A table of outward shift of the neighbours and maximum gap near the Fermi level for point defects in crystals that contain lanthanum

This table covers 14 point defects in crystals that contain lanthanum. The outward shift of the neighbours and maximum gap near the Fermi level shown for each were computed with PBE, and the runs were done in VASP.

| crystal | crystal structure | defect | mean outward shift of neighbours (Å) | max. gap near the Fermi level (eV) |
|---|---|---|---|---|
| La2SnPbO6 | R-3 | La vacancy, cell of 29 atoms | 0.407 | 1.524 |
| La2O3 | P-3m1 | La vacancy, +1% biaxial strain in the (0001) plane, cell of 29 atoms | 0.366 | 3.944 |
| La2LuY3O9 | Cm | Y vacancy (site 2 of 3), cell of 29 atoms | 0.266 | 3.525 |
| LaCuSeO | P4/nmm | La vacancy, cell of 31 atoms | 0.241 | 1.784 |
| La2HfWO8 | Pc | La vacancy (site 1 of 2), cell of 23 atoms | 0.223 | 2.118 |
| LaCl3 | P6_3/m | La vacancy, cell of 23 atoms | 0.111 | 3.522 |
| LaCuTeO | P4/nmm | O vacancy, cell of 31 atoms | 0.081 | 0.490 |
| LaYO3 | Cm | O vacancy (site 7 of 9), cell of 29 atoms | 0.053 | 2.707 |
| LaAlO3 | I4/mcm | O vacancy (site 1 of 2), cell of 39 atoms | 0.009 | 2.214 |
| LaZnPO | Pmmn | P vacancy, +0.5% biaxial strain in the (100) plane, cell of 31 atoms | -0.171 | 0.663 |
| LaNbSi2O8 | I-4m2 | Si vacancy (site 2 of 2), cell of 35 atoms | -0.204 | 1.325 |
| LaScAl2O6 | Imm2 | Sc-on-La antisite, cell of 40 atoms | -0.214 | 3.606 |
| RbLaS2 | R-3m | La-on-Rb antisite, −2% biaxial strain in the (0001) plane, cell of 28 atoms | -0.280 | 2.212 |
| Ba2LaNbO6 | C2/m | La-on-Ba antisite, cell of 30 atoms | -0.299 | 3.279 |

The maximum gap near the Fermi level is largest for the La vacancy in La2O3, with 3.944 eV, and smallest for the O vacancy in LaCuTeO, with 0.490 eV. The maximum gap near the Fermi level and the outward shift of the neighbours do not show any clear connection across these crystals.